The mean nearest-neighbour distance and density of crystals of space group C2/m

Calculations with PBE in VASP give the mean nearest-neighbour distance and density of the 16 crystals of space group C2/m listed in the table below. The mean atomic mass needs no calculation of this kind, since the formula determines it.

| crystal | mean nearest-neighbour distance (Å) | mean atomic mass (u) | density (g/cm³) |
|---|---|---|---|
| HfW5N6 | 2.097 | 98.48 | 14.9 |
| CuAu3Sn4 | 2.763 | 141.16 | 10.3 |
| Zn2Hg2PbO5 | 2.152 | 81.91 | 9.8 |
| Ni2Cu5 | 2.517 | 62.16 | 8.9 |
| Zr4Hf2C3N3 | 2.289 | 66.66 | 8.9 |
| MnFe3 | 2.431 | 55.62 | 8.5 |
| V5WN6 | 2.060 | 43.55 | 8.1 |
| Pb5Te4Se | 3.205 | 162.54 | 7.9 |
| LuGaAg2O4 | 2.077 | 65.55 | 7.7 |
| In3Ni | 2.795 | 100.79 | 7.6 |
| CdPbTe2 | 3.131 | 143.70 | 7.5 |
| Y5InN6 | 2.416 | 53.62 | 6.1 |
| Mg2HfSn2O8 | 2.047 | 45.58 | 5.9 |
| Y6AlN7 | 2.332 | 47.03 | 5.6 |
| Ba3Zn2As4 | 2.827 | 93.60 | 5.4 |
| Ca4SbPI2 | 3.020 | 70.86 | 3.6 |

The largest mean nearest-neighbour distance in the table belongs to Pb5Te4Se (3.205 Å), the smallest to Mg2HfSn2O8 (2.047 Å). On the whole, the mean nearest-neighbour distance is larger where the mean atomic mass is higher. This is a tendency, not a strict law.

Compare HfW5N6 with Ni2Cu5. The mean atomic mass is 98.48 u for HfW5N6 and 62.16 u for Ni2Cu5, so that of HfW5N6 is higher. Even so, the mean nearest-neighbour distance of HfW5N6, 2.097 Å, is smaller than that of Ni2Cu5, 2.517 Å. Zn2Hg2PbO5 and MnFe3 also do not follow the tendency. With 81.91 u, the mean atomic mass of Zn2Hg2PbO5 is higher than the 55.62 u of MnFe3, while the mean nearest-neighbour distance of Zn2Hg2PbO5, 2.152 Å, is smaller than that of MnFe3, 2.431 Å. Whether all of these crystals can be made is not something a calculation of this kind can show, and some are known only on paper.